Computed band gaps for crystals of two elements

For 19 crystals of two elements, the table gives the band gaps as calculated with TASK in GPAW 26.7.0. The structures come from a prior relaxation with PBE. The mean atomic mass is fixed by the formula and needs no calculation.

| crystal | structure | band gap (eV) | mean atomic mass (u) |
|---|---|---|---|
| InP | zinc blende | 1.6 | 72.90 |
| GaSb | zinc blende | 0.5 | 95.74 |
| SiSn | C2/c | 0.7 | 73.40 |
| SrF2 | fluorite | 10.2 | 41.87 |
| ZrO2 | Pbcn | 5.5 | 41.07 |
| CaS | rock salt | 3.7 | 36.07 |
| HfO2 | P2_1/c | 5.4 | 70.16 |
| TiO2 | P4_2/mnm | 2.5 | 26.62 |
| CsI | CsCl type | 6.4 | 129.91 |
| BAs | wurtzite | 1.6 | 42.87 |
| TiO2 | P4_2/nmc | 3.3 | 26.62 |
| BaF2 | fluorite | 9.7 | 58.44 |
| Al2S3 | R-3c | 3.7 | 30.03 |
| BeTe2 | Pa-3 | 0.3 | 88.07 |
| ZnSe | zinc blende | 2.7 | 72.18 |
| PbF2 | fluorite | 6.3 | 81.73 |
| CoSi | P2_13 | 0.0 | 43.51 |
| GeO2 | Pbcn | 2.8 | 34.88 |
| MgTe2 | Pa-3 | 1.7 | 93.17 |

The mean atomic mass and the band gap show no clear relation in this table.